## Table of surface energy, work function and mean nearest-neighbour distance: films with (110) faces that contain copper

Calculated with PBEsol in VASP, the surface energy, work function and mean nearest-neighbour distance of 11 films with (110) faces that contain copper are collected in the table below.

| crystal | crystal structure | film | surface energy (J/m²) | work function (eV) | mean nearest-neighbour distance (Å) |
|---|---|---|---|---|---|
| TiCoCu2(110) | P4mm | 4.3 Å | 1.8 | 4.558 | 2.338 |
| MnAl2Cu(110) | P4/mmm | 7.9 Å | 1.7 | 4.657 | 2.526 |
| Cu(110) | fcc | 8.8 Å | 1.9 | 4.453 | 2.462 |
| ZnCu3(110) | Pmmm | 4.2 Å | 1.4 | 4.723 | 2.499 |
| YCu(110) | CsCl type | 14.5 Å | 1.2 | 3.282 | 2.835 |
| Al4CuPt(110) | Cmme | 8.9 Å | 1.3 | 4.529 | 2.496 |
| CuAu3(110) | P4/mmm | 8.1 Å | 1.3 | 5.093 | 2.680 |
| Al4Cu(110) | I4/mmm | 6.0 Å | 1.2 | 4.527 | 2.661 |
| Cu2AgPt(110) | Pmm2 | 4.4 Å | 1.5 | 5.146 | 2.579 |
| NiCu(110) | P4/mmm | 8.7 Å | 2.3 | 4.974 | 2.440 |
| NiCu2Ag(110) | P4mm | 7.6 Å | 1.6 | 4.714 | 2.440 |

Of all entries, YCu(110) reaches the largest mean nearest-neighbour distance (2.835 Å) and TiCoCu2(110) the smallest (2.338 Å). Crystals with a larger mean nearest-neighbour distance mostly have a lower surface energy. Compare Cu2AgPt(110) with Al4CuPt(110): the mean nearest-neighbour distance is 2.579 Å against 2.496 Å, while the surface energy is 1.5 J/m² against 1.3 J/m², so Cu2AgPt(110) has the higher surface energy despite the larger mean nearest-neighbour distance.